Using SevenNet 0.13.0 with SevenNet-l3i5, we computed shear modulus and Debye temperature for 10 crystals that contain fluorine. The values follow.

```
crystal	shear modulus (GPa)	elastic Debye temperature (K)
NiF2 (rutile)	40.0	435
SrCaHf2O4F4 (Pm)	51.4	394
Ba3Mg2ZnB3O9F3 (R3)	30.2	368
Dy2CF2 (P-3m1)	49.6	330
CaPbF4 (R-3m)	28.6	299
Sr2AsF (P4/mmm)	21.3	250
AgGeF6 (P-1)	12.1	229
Ag8OF3 (P-3m1)	18.7	202
Ba2CuO2F (R-3m)	11.4	183
Cd2ClOF (Cmme)	6.8	151
```

SrCaHf2O4F4 shows the highest shear modulus here (51.4 GPa), while Cd2ClOF shows the lowest (6.8 GPa). A higher Debye temperature mostly goes with a higher shear modulus. An exception: NiF2 has the higher Debye temperature (435 K against 394 K for SrCaHf2O4F4) but a lower shear modulus (40.0 GPa against 51.4 GPa).